Calculations with PBEsol in VASP provided the volume per atom, density and Fermi velocity for the 8 crystals that contain aluminium in the following table.

| crystal | volume per atom (Å³) | density (g/cm³) | mean Fermi velocity (×10⁵ m/s) |
|---|---|---|---|
| Ca2AlSb (Amm2) | 27.765 | 3.422 | 3.262 |
| AlNi3 (Fm-3m) | 10.954 | 7.696 | 3.118 |
| ScAlPd2 (Heusler) | 15.676 | 7.542 | 6.353 |
| Ti3Al (I4/mmm) | 16.161 | 4.382 | 2.136 |
| AlAs (P6_3/mmc) | 21.892 | 3.865 | 4.603 |
| TiTaAlRu (Pmmm) | 15.142 | 9.784 | 3.848 |
| Al2CuRh (P4mm) | 13.546 | 6.755 | 4.845 |
| TiAlMo (half-Heusler) | 18.376 | 5.145 | 2.306 |

The Fermi velocity ranges from 2.136 ×10⁵ m/s for Ti3Al to 6.353 ×10⁵ m/s for ScAlPd2. The Fermi velocity and the density show no clear relation in this table. Split by whether they contain titanium, the crystals give mean values of Fermi velocity of 2.763 ×10⁵ m/s for the 3 that do and 4.436 ×10⁵ m/s for those that do not.